For 9 crystals of space group I4mm that contain lead I calculated the lattice parameter a and maximum zone-centre phonon frequency without LO shift with PET-OMat-S, running the calculations in UPET. The table lists the results.

```
crystal      a (Å)  max. phonon at Γ, no LO shift (cm⁻¹)
LaNi2SiPb    4.296                                337.68
HgPb2Te2Se   4.413                                116.86
BaNi2GePb    4.460                                244.63
ZnPb2Te2Se   4.441                                150.27
SnPb2Se2S    4.313                                169.89
Ge4PbTe3Se2  4.186                                199.96
SnPb4Se2S3   4.287                                200.03
LaNi2SnPb    4.536                                224.39
MgPb2Te2Se   4.453                                197.95
```

The lattice parameter a and the maximum zone-centre phonon frequency without LO shift do not follow each other in any clear way here. LaNi2SiPb and SnPb4Se2S3 show how far apart the maximum zone-centre phonon frequency without LO shift can be at nearly equal lattice parameter a: 4.296 Å and 4.287 Å for the lattice parameter a, 337.68 cm⁻¹ and 200.03 cm⁻¹ for the maximum zone-centre phonon frequency without LO shift. The lattice parameter a ranges from 4.186 Å for Ge4PbTe3Se2 up to 4.536 Å for LaNi2SnPb.